# Table of substitution energy, distance to the site's neighbours and change in volume per atom for point defects in crystals that contain silicon

Below are the substitution energy, distance to the site's neighbours and change in volume per atom of 9 point defects in crystals that contain silicon, all computed with PBEsol using GPAW 26.7.0.

| crystal | crystal structure | defect | substitution energy (eV) | mean distance to neighbours (Å) | change in volume (%) |
|---|---|---|---|---|---|
| Si7C | P-43m | N-doped, cell of 32 atoms | -1.1 | 1.7829 | -1.88 |
| Si6Ge5Sn | P3m1 | B-doped, cell of 36 atoms | 0.8 | 2.1230 | -2.40 |
| Mo5SiB2 | I4/mcm | C-doped, cell of 32 atoms | 1.5 | 2.3129 | -0.35 |
| Si5C | P-6m2 | As-doped, cell of 36 atoms | 0.3 | 2.3546 | 0.63 |
| SiGe7 | Cmm2 | Al-doped, −1% biaxial strain in the (110) plane, cell of 32 atoms | 0.3 | 2.4405 | 0.25 |
| Si2Ge3C | P3m1 | Bi-doped, cell of 24 atoms | 1.7 | 2.6213 | 3.24 |
| TaSiAs | P4/nmm | Mn-doped, cell of 24 atoms | 1.7 | 2.6256 | -1.15 |
| HfVSi | P4/nmm | Al-doped, cell of 24 atoms | 1.8 | 2.6728 | 0.89 |
| NbSi2 | I4/mmm | Ga-doped, cell of 27 atoms | 1.0 | 2.7173 | 0.74 |

The highest substitution energy belongs to Al-doped HfVSi at 1.8 eV, the lowest substitution energy to N-doped Si7C at -1.1 eV. Crystals with a higher substitution energy mostly have a larger distance to the site's neighbours as well. Bi-doped Si2Ge3C goes against this: its substitution energy is higher than that of Ga-doped NbSi2 (1.7 eV against 1.0 eV), yet its distance to the site's neighbours is smaller (2.6213 Å against 2.7173 Å). The substitution energy averages 0.3 eV among the 3 crystals that contain carbon and 1.2 eV among the rest.

Each defect is neutral, and its energy counts atoms as exchanged with the pure elements.